Films with (001) faces: density of states near the Fermi level and work function

Using rVV10 in VASP, we obtained the density of states near the Fermi level and work function of 7 films with (001) faces. The table shows them. All geometries had been optimized with PBEsol before this work.

```
crystal     crystal structure                     film  DOS within 0.2 eV of the Fermi level (states/eV per atom)  work function (eV)
ZrC(001)            rock salt                    9.3 Å                                                        0.2                4.09
Ag(001)                   fcc                   12.2 Å                                                        0.3                4.55
MoSi2(001)             I4/mmm                   11.7 Å                                                        0.3                4.57
NiSi(001)                Pmmn                    9.4 Å                                                        0.4                4.64
Ta(001)                   bcc                   11.5 Å                                                        1.0                4.16
Co(001)                     –  10 Å, Co at the surface                                                        1.1                4.94
Pd(001)                   fcc                    3.9 Å                                                        2.1                5.40
```

The density of states near the Fermi level ranges from 0.2 states/eV per atom for ZrC(001) to 2.1 states/eV per atom for Pd(001). Density of states near the Fermi level and work function mostly rise together. A higher density of states near the Fermi level usually comes with a larger work function. Ta(001) and MoSi2(001) go against this trend. The density of states near the Fermi level of Ta(001) is higher (1.0 states/eV per atom against 0.3 states/eV per atom). Yet its work function is smaller: 4.16 eV against 4.57 eV.